**Worked example: net spin moments per atom of crystals that contain calcium**

The table below lists the calculated net spin moments per atom of 7 crystals that contain calcium, obtained with PBE in VASP. All geometries come from an earlier relaxation with LDA. Keep in mind that the mean atomic mass follows from the formula alone.

| crystal | structure | mean atomic mass (u) | net moment per atom (μB) |
|---|---|---|---|
| BaCaVO4 | I4mm | 41.76 | 0.12 |
| CaZrCo5Ni5 | Cmm2 | 59.95 | 0.68 |
| SrCaVO4 | I4mm | 34.66 | 0.12 |
| CaTaCo5Ni5 | Cmm2 | 67.43 | 0.64 |
| CaHfCo5Ni5 | Cmm2 | 67.22 | 0.67 |
| CaVPbO4 | I4mm | 51.75 | 0.12 |
| CaCdNi4O8 | F-43m | 36.80 | 0.29 |

The 4 crystals that contain oxygen have a mean net spin moment per atom of 0.16 μB. The others average 0.66 μB. If the rows are compared pairwise, the one with the higher mean atomic mass usually also has the larger net spin moment per atom. Compare CaTaCo5Ni5 with CaZrCo5Ni5. With 67.43 u against 59.95 u, CaTaCo5Ni5 has the higher mean atomic mass, and still its net spin moment per atom is smaller: 0.64 μB against 0.68 μB. CaVPbO4 and CaCdNi4O8 do not follow the tendency either. Here CaVPbO4 has the higher mean atomic mass, at 51.75 u against 36.80 u for CaCdNi4O8, while its net spin moment per atom is smaller, with 0.12 μB against 0.29 μB.